Electron affinity and minimum direct gap for films that contain silicon

The table below lists the electron affinity and minimum direct gap of 6 films that contain silicon, calculated at the PBEsol+D3(BJ) level with SIESTA. The geometries used here are those obtained from an earlier relaxation with r2SCAN.

| crystal | crystal structure | film | electron affinity (eV) | minimum direct gap (eV) |
|---|---|---|---|---|
| MgGa2SiN4(100) | I-42m | 11.4 Å | 5.6 | 0.20 |
| Si2SnN4(010) | P2_1/m | 6.1 Å | 5.1 | 0.71 |
| BSi2As(110) | I-42d | 3.6 Å | 4.4 | 0.57 |
| Si3As3N(0001) | P6_3/m | 5.7 Å | 4.3 | 1.05 |
| ZnSiO3(11-20) | R3m | 11.0 Å | 4.0 | 3.01 |
| MgSiO3(11-20) | R3c | 4.8 Å | 2.8 | 3.40 |

At the top of the range for minimum direct gap is MgSiO3(11-20), with 3.40 eV. At the bottom is MgGa2SiN4(100), with 0.20 eV. There is a general tendency for the minimum direct gap to be smaller where the electron affinity is larger. This does not hold for every pair. Si2SnN4(010) has the larger electron affinity (5.1 eV against 4.4 eV for BSi2As(110)), yet its minimum direct gap is larger: 0.71 eV against 0.57 eV.